Calculated formation energy, band gap and volume per atom of crystals that contain sodium

Using VASP 6.6.1, the formation energy, band gap and volume per atom were calculated at the PBEsol level for 12 crystals that contain sodium, and the values are summarised in the following table.

```
crystal               structure  formation energy (eV/atom)  band gap (eV)  volume per atom (Å³)
NaYGe2O6                 P4/mmm                     -2.2231          1.137                10.386
NaLiTa2Ge2O10                C2                     -2.3694          3.377                12.473
NaVCuN2                   P-4m2                     -0.3563          0.000                13.228
BaNaF3         cubic perovskite                     -3.2952          6.091                14.710
NaAgO                    I4/mmm                     -0.8227          1.303                16.931
NaLiTa2S6                  Cmmm                     -0.9314          0.000                19.655
Na6B2Se5S                    P1                     -0.7972          2.027                22.802
Na6TeC                    P-6m2                      0.2127          0.000                25.030
Na2Zn                    I4/mcm                      0.0648          0.000                25.842
Na4I3F                    Pm-3m                     -1.5493          3.695                29.530
Na2In                    I4/mcm                     -0.0711          0.000                31.058
K2NaP                    P6_3mc                     -0.2179          0.244                31.184
```

In general, the band gap tends to be smaller where the formation energy is higher. The comparison of K2NaP with NaLiTa2S6 runs counter to this trend. Although K2NaP has the higher formation energy of the two (-0.2179 eV/atom against -0.9314 eV/atom), its band gap is larger (0.244 eV against 0.000 eV). The band gaps obtained with PBEsol generally underestimate those found by experiment.